For 12 crystals of two elements, the minimum optical phonon frequency, maximum zone-centre phonon frequency without LO shift and density were calculated with LDA, using GPAW, and are collected in the table below.

\begin{tabular}{lrrr}
\hline
crystal & min. optical phonon at Γ (cm⁻¹) & max. phonon at Γ, no LO shift (cm⁻¹) & density (g/cm³) \\
\hline
BP (Fmm2) & 278 & 983.85 & 2.179 \\
SiS2 (I-42d) & 119 & 548.18 & 2.460 \\
GeSe (R3m) & 73 & 120.95 & 5.937 \\
SnSe2 (CdI2 type) & 127 & 242.88 & 6.241 \\
CuO (P4\_2/mmc) & 178 & 563.54 & 6.371 \\
Cu3N (ReO3 type) & 91 & 710.12 & 6.530 \\
AlAg (I4\_1/amd) & 105 & 274.42 & 7.108 \\
HfSe2 (P4\_2/nmc) & -43 & 237.26 & 8.328 \\
AuI (wurtzite) & 16 & 136.68 & 8.442 \\
InNi (P6/mmm) & 77 & 259.29 & 8.937 \\
PdGe (NiAs type) & 92 & 249.42 & 9.213 \\
RuGe (P2\_13) & 119 & 306.49 & 10.452 \\
\hline
\end{tabular}

Crystals with a higher minimum optical phonon frequency tend to have a higher maximum zone-centre phonon frequency without LO shift as well, though not without exception. An exception can be seen in SnSe2 and Cu3N. With a minimum optical phonon frequency of 127 cm⁻¹ against 91 cm⁻¹, SnSe2 has the higher minimum optical phonon frequency, and still its maximum zone-centre phonon frequency without LO shift is lower: 242.88 cm⁻¹ against 710.12 cm⁻¹ for Cu3N.

Averaged over the 3 crystals that contain selenium, the maximum zone-centre phonon frequency without LO shift comes to 200.36 cm⁻¹, compared with 448.00 cm⁻¹ for the rest. The highest maximum zone-centre phonon frequency without LO shift belongs to BP, at 983.85 cm⁻¹. The lowest maximum zone-centre phonon frequency without LO shift belongs to GeSe, at 120.95 cm⁻¹. Cu3N and PdGe almost share a minimum optical phonon frequency (91 cm⁻¹, 92 cm⁻¹), while their maximum zone-centre phonon frequency without LO shift values, 710.12 cm⁻¹ and 249.42 cm⁻¹, lie clearly apart.

When the table lists a phonon frequency below zero, that frequency is in fact imaginary, which tells us that the structure is not stable in this form.